### Computed density of states near the Fermi level, distance to the site's neighbours and change in volume per atom for point defects in crystals that contain aluminium

All values of density of states near the Fermi level, distance to the site's neighbours and change in volume per atom in the table refer to 6 point defects in crystals that contain aluminium and were computed with GPAW at the MS2 level.

| crystal | crystal structure | defect | DOS within 0.4 eV of the Fermi level (states/eV per atom) | mean distance to neighbours (Å) | change in volume (%) |
|---|---|---|---|---|---|
| CaAl2Si2 | P-3m1 | 25% Ga | 0.18 | 2.61 | 1.49 |
| Al2Cu | CdI2 type | 25% Zn | 0.31 | 2.72 | -2.77 |
| CeAl2 | cubic Laves | 25% Pb | 1.75 | 2.95 | 9.62 |
| TiAlNiRu | P4mm | 25% Sc | 0.35 | 2.80 | 1.84 |
| Al2GaAs3 | Immm | 25% Si | 0.37 | 2.55 | -0.79 |
| TiAl3CuPt | Amm2 | 25% Zn | 0.46 | 2.75 | 0.70 |

The distance to the site's neighbours is largest for CeAl2 with 25% Pb (2.95 Å) and smallest for Al2GaAs3 with 25% Si (2.55 Å). A larger distance to the site's neighbours is mostly found in crystals whose change in volume per atom is also larger. For CaAl2Si2 with 25% Ga and Al2Cu with 25% Zn the tendency does not hold. With 1.49 %, the change in volume per atom of CaAl2Si2 with 25% Ga is larger than the -2.77 % of Al2Cu with 25% Zn, yet its distance to the site's neighbours, 2.61 Å, is smaller than 2.72 Å.